**Calculated density of states near the Fermi level, work function and maximum atomic spin moment of films that contain iron**

Table 1 lists the density of states near the Fermi level, work function and maximum atomic spin moment of 19 films that contain iron, calculated at the PBE level with GPAW. Each structure had been relaxed with PBEsol before the present calculations.

| crystal | crystal structure | film | DOS within 0.2 eV of the Fermi level (states/eV per atom) | work function (eV) | max. spin moment of an atom (μB) |
|---|---|---|---|---|---|
| Mg2ZnFeO4(110) | – | 8 Å, Fe at the surface | 0.5 | 2.6 | 3.37 |
| FeCo3(110) | Pmmm | 4.0 Å | 1.0 | 3.5 | 2.64 |
| FeCo(010) | Cmmm | 8.0 Å | 1.1 | 4.0 | 2.75 |
| FeCoB(110) | Fmmm | 3.6 Å | 0.8 | 4.0 | 2.42 |
| NbZn2Fe(110) | P4/mmm | 3.9 Å | 0.5 | 4.1 | 2.41 |
| MnGaFeBi(100) | Pmn2_1 | 6.2 Å | 0.7 | 4.2 | 3.21 |
| FeCo2Pt(001) | – | 9 Å, Fe at the surface | 1.0 | 4.2 | 2.85 |
| AlFeCo2(110) | Heusler | 4.0 Å | 1.0 | 4.3 | 2.56 |
| InFeCo2(110) | Heusler | 8.3 Å | 0.9 | 4.4 | 2.70 |
| MnAl2FeSn2(001) | P-4m2 | 17.9 Å | 0.6 | 4.4 | 2.23 |
| Fe3Ge(0001) | P6_3/mmc | 8.3 Å | 0.7 | 4.4 | 2.23 |
| FePd(11-20) | R-3m | 5.3 Å | 0.8 | 4.4 | 2.96 |
| Fe3Co5Mo2(110) | – | 10 Å, Mo at the surface | 1.2 | 4.5 | 2.64 |
| Fe2As(100) | P4/nmm | 8.9 Å | 0.9 | 4.6 | 2.53 |
| FeNi(110) | – | 10 Å, Fe at the surface | 0.9 | 4.6 | 2.89 |
| FeRh(110) | – | 8 Å, Fe at the surface | 0.8 | 4.8 | 3.14 |
| Fe3Pt(111) | – | 11 Å, Fe at the surface | 1.2 | 4.9 | 2.78 |
| FePt(110) | P4/mmm | 7.6 Å | 1.1 | 5.0 | 3.01 |
| FeNiPt2(110) | – | 8 Å, Ni at the surface | 0.8 | 5.0 | 3.01 |

Within this set, the maximum atomic spin moment shows no evident dependence on the work function.